The table lists the density of states near the Fermi level, mean nearest-neighbour distance and surface energy of 7 films that contain palladium, calculated with PBEsol in Quantum ESPRESSO.

```
crystal         crystal structure   film  DOS within 0.2 eV of the Fermi level (states/eV per atom)  mean nearest-neighbour distance (Å)  surface energy (J/m²)
MnPdTe2(10-10)              P-3m1  3.6 Å                                                        0.6                               2.7395                  0.519
PdSe(10-10)             NiAs type  9.9 Å                                                        0.6                               2.5770                  0.608
PdSn(010)                    Pnma  7.9 Å                                                        0.4                               2.6477                  1.249
PdRuSi4(11-20)               R-3m  6.0 Å                                                        0.4                               2.4002                  1.384
TiPdSi2(010)               Pmc2_1  9.5 Å                                                        0.6                               2.4143                  1.552
TiZn2Pd(110)               P4/mmm  6.4 Å                                                        0.8                               2.5765                  1.612
NiPdSi2(100)               Pmn2_1  8.5 Å                                                        0.4                               2.2951                  1.815
```

At 1.815 J/m², the surface energy of NiPdSi2(100) is the highest in the table. That of MnPdTe2(10-10), at 0.519 J/m², is the lowest. Crystals with a higher surface energy tend to have a smaller mean nearest-neighbour distance, though not in every case. One exception is TiZn2Pd(110). It has a higher surface energy than PdRuSi4(11-20), 1.612 J/m² against 1.384 J/m², but a larger mean nearest-neighbour distance, 2.5765 Å against 2.4002 Å. Crystals that contain silicon, 3 in number, average 1.584 J/m² in surface energy. The remaining ones average 0.997 J/m².